**Calculated electron affinity and band gap for films that contain nitrogen**

We have now calculated the electron affinity and band gap for 13 films that contain nitrogen, using PBEsol in the unnamed plane-wave code, and the results are collected in the table.

```
crystal          crystal structure                     film  electron affinity (eV)  band gap (eV)
GaAgBrN(11-20)                 R3m                   10.0 Å                     5.5          0.699
In4As2PN(11-20)                R3m                    6.1 Å                     4.5          0.541
Ga4InN5(10-10)                   –  14 Å, In at the surface                     4.3          0.550
MgGeN2(11-20)                 P3m1                    6.4 Å                     4.0          1.115
ZnAlNO(100)                 Pca2_1                   13.7 Å                     3.9          1.726
YSc4InN6(110)                    –   9 Å, In at the surface                     3.8          0.412
GaAlN2(110)                 P4/mmm                   16.6 Å                     3.6          0.827
Mg2SbN3(100)                Cmc2_1                    5.1 Å                     3.4          1.298
Sc2InN3(10-10)               P-3m1                   11.2 Å                     3.4          0.333
Sc3InN4(11-20)                R-3m                    8.0 Å                     3.3          0.483
TiSiN2O(010)                    Cc                    5.8 Å                     3.3          1.983
Sc4AlN5(100)                  I4/m                   10.4 Å                     3.2          0.497
ScAlN2(010)                 Pna2_1                    6.8 Å                     2.1          2.368
```

- Of the crystals in the table, ScAlN2(010) has the largest band gap, at 2.368 eV, and Sc2InN3(10-10) the smallest, at 0.333 eV.
- As far as this table goes, the band gap and the electron affinity look unrelated.
- Splitting the table, we find a mean band gap of 0.464 eV for the 5 crystals that contain indium and 1.314 eV for the others.